Calculated values of elastic constant C33, elastic constant C12, elastic constant C13 and elastic constant C44 for crystals of three elements

We calculated the elastic constant C33, elastic constant C12, elastic constant C13 and elastic constant C44 of 8 crystals of three elements with r2SCAN, using the unnamed plane-wave code, and collect the results in the table below.

| crystal | C33 (GPa) | C12 (GPa) | C13 (GPa) | C44 (GPa) |
|---|---|---|---|---|
| KLuTe2 (R-3m) | 50.9 | 17 | 18.1 | 21 |
| Li2ZrF6 (P-31m) | 126.5 | 33 | 47.2 | 53 |
| Li2HfF6 (P-31m) | 129.7 | 33 | 47.2 | 53 |
| Sc2AlN3 (I4/mmm) | 408.1 | 57 | 134.9 | 196 |
| WMoN2 (P-6m2) | 687.6 | 192 | 254.4 | 111 |
| NbMoN2 (P-6m2) | 736.0 | 177 | 213.4 | 165 |
| TaMoN2 (P-6m2) | 749.2 | 178 | 217.8 | 157 |
| VMoN2 (P-6m2) | 842.7 | 171 | 184.4 | 199 |

With an elastic constant C13 of 254.4 GPa, WMoN2 stands at the upper end of the range, while KLuTe2, at 18.1 GPa, marks the lower end. Each step down the group in the series VMoN2 184.4 GPa, NbMoN2 213.4 GPa, TaMoN2 217.8 GPa is accompanied by an increase in the elastic constant C13.